For 8 crystals that contain oxygen, we report the effective electron mass, mean nearest-neighbour distance and formation energy as obtained from calculations with r2SCAN, run in VASP.

\begin{tabular}{lrrrr}
\hline
crystal & structure & electron mass (mₑ) & mean nearest-neighbour distance (Å) & formation energy (eV/atom) \\
\hline
Ba2ZrTiO6 & Pmm2 & 1.9 & 2.146 & -3.54 \\
SrHfAl2O6 & R32 & 0.7 & 1.953 & -3.34 \\
Sr3Zr2SnO9 & Cmmm & 0.9 & 2.212 & -3.24 \\
LiZrTiBiO6 & Cm & 2.2 & 1.945 & -2.68 \\
LaScAu2O4 & C2/m & 0.4 & 2.072 & -2.39 \\
TaBi2PO8 & P2/c & 0.8 & 1.803 & -2.19 \\
Ca4Bi2O & I4/mmm & 0.2 & 2.714 & -1.74 \\
LiBiO2 & R-3m & 0.4 & 2.364 & -1.40 \\
\hline
\end{tabular}

The formation energy is highest for LiBiO2, with −1.40 eV/atom, and lowest for Ba2ZrTiO6, with −3.54 eV/atom. Across the table, crystals with a higher formation energy tend to have a smaller effective electron mass, although the trend is not strict. An example that runs the other way is LiZrTiBiO6, whose formation energy of −2.68 eV/atom is higher than the −3.34 eV/atom of SrHfAl2O6, while its effective electron mass, 2.2 mₑ, is larger than the 0.7 mₑ found for SrHfAl2O6. Averaged over the 4 crystals that contain bismuth, the formation energy is −2.00 eV/atom. For the remaining crystals the mean is −3.13 eV/atom.